Results for crystals of space group I4/mcm: band gaps

We calculated band gaps for 8 crystals of space group I4/mcm. The runs used LAK in VASP 6.6.1. Results are in the table. Structures were not relaxed in these runs. They had been relaxed earlier with r2SCAN. Mean atomic mass is included for reference. It is derived from the formula alone.

```json
[
  {"crystal": "GaPt3", "mean atomic mass (u)": 163.74, "band gap (eV)": 0.0},
  {"crystal": "AgAuI2", "mean atomic mass (u)": 139.66, "band gap (eV)": 0.0},
  {"crystal": "GaInTe2", "mean atomic mass (u)": 109.94, "band gap (eV)": 0.2},
  {"crystal": "SrZrO3", "mean atomic mass (u)": 45.37, "band gap (eV)": 4.4},
  {"crystal": "Ta5SiB2", "mean atomic mass (u)": 119.31, "band gap (eV)": 0.0},
  {"crystal": "SrTiO3", "mean atomic mass (u)": 36.70, "band gap (eV)": 2.5},
  {"crystal": "Zr2Rh", "mean atomic mass (u)": 95.12, "band gap (eV)": 0.0},
  {"crystal": "SrHfO3", "mean atomic mass (u)": 62.82, "band gap (eV)": 4.9}
]
```

The trend is negative. Crystals whose mean atomic mass is higher usually show a smaller band gap. SrHfO3 and SrTiO3 do not fit. With 62.82 u against 36.70 u, SrHfO3 has the higher mean atomic mass. Its band gap, 4.9 eV, is nonetheless larger than that of SrTiO3, 2.5 eV. The series SrTiO3 2.5 eV, SrZrO3 4.4 eV, SrHfO3 4.9 eV replaces one element by the next one down its group. Each step raises the band gap.